Computed elastic constant C11 and volume per atom of crystals of three elements

The table below lists the elastic constant C11 and volume per atom of 6 crystals of three elements, calculated with PET-OMat-S in UPET 0.3.1.

```
crystal   structure  C11 (GPa)  volume per atom (Å³)
ZnCo2Te4     spinel         92                 23.67
Mg4As2S      P4/mmm        104                 22.23
Ti2AlRu      P4/mmm        177                 15.36
FeIr3Sn4         R3        221                 17.48
ZrAlC2         R-3m        335                 11.51
V5MoN6        P-6m2        653                  8.88
```

V5MoN6 has the highest elastic constant C11 in the table, 653 GPa, and ZnCo2Te4 the lowest, 92 GPa. The elastic constant C11 and the volume per atom mostly move in opposite directions here: when the elastic constant C11 is higher, the volume per atom tends to be smaller. FeIr3Sn4 and Ti2AlRu go against this. The elastic constant C11 of FeIr3Sn4 is higher (221 GPa against 177 GPa), but its volume per atom is larger than that of Ti2AlRu (17.48 Å³ against 15.36 Å³).